What follows are the calculated density and mean nearest-neighbour distance of 18 crystals of space group P4/nmm. The method was PET-MAD-S 1.6, and the program was UPET. The mean atomic mass needs no simulation. Each formula determines it.

```
crystal   density (g/cm³)  mean atomic mass (u)  mean nearest-neighbour distance (Å)
TaAg                13.63                   144                                 2.80
Hf2CN               13.15                    96                                 2.25
TaNbN               12.22                    96                                 2.23
TaVN                11.79                    82                                 2.12
YPt2PbP             11.64                   143                                 2.66
NiRu2               11.51                    87                                 2.55
YInPt2Sb            10.52                   143                                 2.74
MoSiAs               7.29                    66                                 2.55
Ag2IBr               6.53                   106                                 2.86
CaCd3Si              5.89                    81                                 2.77
ZrSiSe               5.85                    66                                 2.69
TaPO5                5.83                    42                                 1.61
ZrCuSiP              5.83                    53                                 2.51
NbAlC                5.71                    44                                 2.03
KZnBi                5.66                   104                                 3.09
InP                  5.37                    73                                 2.67
CaGaN                4.31                    41                                 2.03
LiFeP                3.94                    31                                 2.33
```

At the top of the density scale sits TaAg, with 13.63 g/cm³. At the bottom sits LiFeP, with 3.94 g/cm³. Look down the table, and a pattern appears. A higher mean atomic mass generally goes with a higher density. KZnBi and MoSiAs go against this tendency. KZnBi has the higher mean atomic mass, 104 u against 66 u. Yet its density is lower, 5.66 g/cm³ against 7.29 g/cm³. The atoms of KZnBi are heavier than those of MoSiAs, yet KZnBi is the less dense of the two. The reason is space. Each atom in KZnBi takes up 30.6 Å³, against 15.1 Å³ in MoSiAs. Density is mean atomic mass divided by volume per atom, so the extra room outweighs the extra mass. A similar mean atomic mass does not guarantee a similar density. TaVN and CaCd3Si show this, with mean atomic mass values of 82 u and 81 u but density values of 11.79 g/cm³ and 5.89 g/cm³.